### Calculated lattice parameter c and band gap of crystals of space group I-42d that contain antimony

Calculations with r2SCAN in VASP provide the lattice parameter c and band gap of 8 crystals of space group I-42d that contain antimony, which are set out in the table below. The mean atomic mass requires no calculation, since it is fixed by the chemical formula alone.

| crystal | c (Å) | band gap (eV) | mean atomic mass (u) |
|---|---|---|---|
| BSi2Sb | 10.3784 | 0.00 | 47.2 |
| CuSbN2 | 9.4578 | 0.00 | 53.3 |
| ZnSiSb2 | 11.9592 | 0.81 | 84.2 |
| MgGeSb2 | 12.1775 | 0.66 | 85.1 |
| BeSnSb2 | 12.2150 | 0.28 | 92.8 |
| CdSiSb2 | 12.0668 | 0.54 | 96.0 |
| ZnSnSb2 | 12.6725 | 0.16 | 106.9 |
| CdSnSb2 | 12.9697 | 0.00 | 118.7 |

Of all the crystals listed, CdSnSb2 shows the largest lattice parameter c (12.9697 Å), while the smallest lattice parameter c belongs to CuSbN2 (9.4578 Å). In most cases, a crystal whose lattice parameter c is larger than that of another also has the higher mean atomic mass of the two, though some pairs depart from this pattern. An exception can be seen in BSi2Sb compared with CuSbN2, since BSi2Sb has a larger lattice parameter c (10.3784 Å as opposed to 9.4578 Å) but a lower mean atomic mass (47.2 u as opposed to 53.3 u).